## A table of crystals that contain gallium with their formation energy, minimum direct gap and mean nearest-neighbour distance

The table covers 9 crystals that contain gallium. Its columns give the formation energy, minimum direct gap and mean nearest-neighbour distance, computed with PBEsol in Quantum ESPRESSO. The mean atomic mass is not a calculated result. It follows directly from the formula.

```
crystal,formation energy (eV/atom),minimum direct gap (eV),mean nearest-neighbour distance (Å),mean atomic mass (u)
YSc2GaN4 (P2/m),-1.4521,0.414,2.21,38.07
Ga2InP3 (Cm),-0.3213,1.051,2.38,57.86
Al3GaAs2P2 (P-4m2),-0.4541,1.382,2.40,45.31
YScGaN3 (Imm2),-1.2788,1.561,2.19,40.93
ZnGaPS (R3m),-0.5941,1.760,2.33,49.53
Sc2Al2GaN5 (Imm2),-1.3462,2.482,1.94,28.36
AlGaBi2O6 (R3),-1.8597,3.111,2.00,61.07
Ba3NbGa3Si2O14 (P321),-2.6932,3.650,1.86,43.23
Ba2TaGaO6 (Fm-3m),-2.8378,3.998,2.16,62.13
```

Here mean nearest-neighbour distance and formation energy mostly rise together. A larger mean nearest-neighbour distance usually comes with a higher formation energy. Ba2TaGaO6 and Sc2Al2GaN5 break the pattern. With 2.16 Å against 1.94 Å, Ba2TaGaO6 has the larger mean nearest-neighbour distance. Its formation energy of -2.8378 eV/atom is lower than the -1.3462 eV/atom of Sc2Al2GaN5.